Crystals that contain zirconium, calculated Debye temperature and shear modulus

We ran SevenNet-0 calculations in SevenNet for 16 crystals that contain zirconium and report their Debye temperature and shear modulus in the following table.

| crystal | structure | elastic Debye temperature (K) | shear modulus (GPa) |
|---|---|---|---|
| SrZrAl2O6 | P4/mmm | 691.30 | 109.0 |
| ZrGe2SnO8 | Cmmm | 605.17 | 99.0 |
| BaSrZr2O6 | Pmm2 | 493.25 | 74.8 |
| ZrHfSn2O8 | P2_1 | 492.79 | 82.4 |
| ZrHf2SnO8 | Pmmm | 481.92 | 86.2 |
| Zr3HfO8 | P2 | 449.33 | 62.3 |
| ZrHfN2 | C2 | 446.21 | 96.2 |
| ZrCoO3 | R3c | 441.24 | 50.0 |
| Zr2TeC | P6_3/mmc | 379.33 | 66.2 |
| ZrHfTiGeO8 | P2 | 379.31 | 38.8 |
| ZrMoCN | R3m | 372.42 | 48.3 |
| Zr4HfC2O3 | R-3m | 334.96 | 43.3 |
| Zr2N2O | I4/mmm | 330.62 | 27.5 |
| Zr10Al3Sn3 | P-62m | 264.62 | 31.1 |
| ZrTaCl6 | Fm-3m | 258.49 | 19.7 |
| ZrHf5C2 | C2 | 202.53 | 28.8 |

- SrZrAl2O6 has the highest Debye temperature in the table, 691.30 K, and ZrHf5C2 the lowest, 202.53 K.
- The shear modulus and the Debye temperature broadly follow each other in this table: where one is higher, the other is mostly higher.
- Against the tendency, the Debye temperature of ZrHfN2 is lower than that of BaSrZr2O6 (446.21 K against 493.25 K), even though ZrHfN2 has the higher shear modulus (96.2 GPa against 74.8 GPa).
- For the 10 entries that contain oxygen, the Debye temperature averages 469.99 K. The remaining entries average 320.60 K.

The calculations do not establish that all of these crystals can be made, and a few of them exist only on paper.